Crystals of space group P-6m2 compared by volume per atom, density and formation energy

For 9 crystals of space group P-6m2, the table gives volume per atom, density and formation energy as calculated with PBE+D3(BJ) in VASP. Unlike the other columns, the mean atomic mass comes from the formula, not from the calculations.

| crystal | volume per atom (Å³) | mean atomic mass (u) | density (g/cm³) | formation energy (eV/atom) |
|---|---|---|---|---|
| V2SeS3 | 17.1 | 46.2 | 4.5 | -0.913 |
| AlIn3N4 | 18.5 | 53.4 | 4.8 | 0.309 |
| MgCuSe2 | 22.7 | 61.4 | 4.5 | -0.436 |
| MoPBr | 17.8 | 68.9 | 6.4 | -0.074 |
| Mo2TeS3 | 18.8 | 69.3 | 6.1 | -0.769 |
| In2SeS | 27.9 | 85.2 | 5.1 | -0.526 |
| TaVMo2Se8 | 20.0 | 88.0 | 7.3 | -0.704 |
| TaPBr | 19.2 | 97.3 | 8.4 | -0.328 |
| NbSbTe4 | 27.4 | 120.8 | 7.3 | -0.157 |

In most cases, the mean atomic mass is higher where the volume per atom is larger. MgCuSe2 runs against this: its volume per atom is larger than that of Mo2TeS3 (22.7 Å³ against 18.8 Å³), yet its mean atomic mass, 61.4 u, is lower than the 69.3 u of Mo2TeS3. Of the crystals in the table, In2SeS has the largest volume per atom, 27.9 Å³, and V2SeS3 the smallest volume per atom, 17.1 Å³.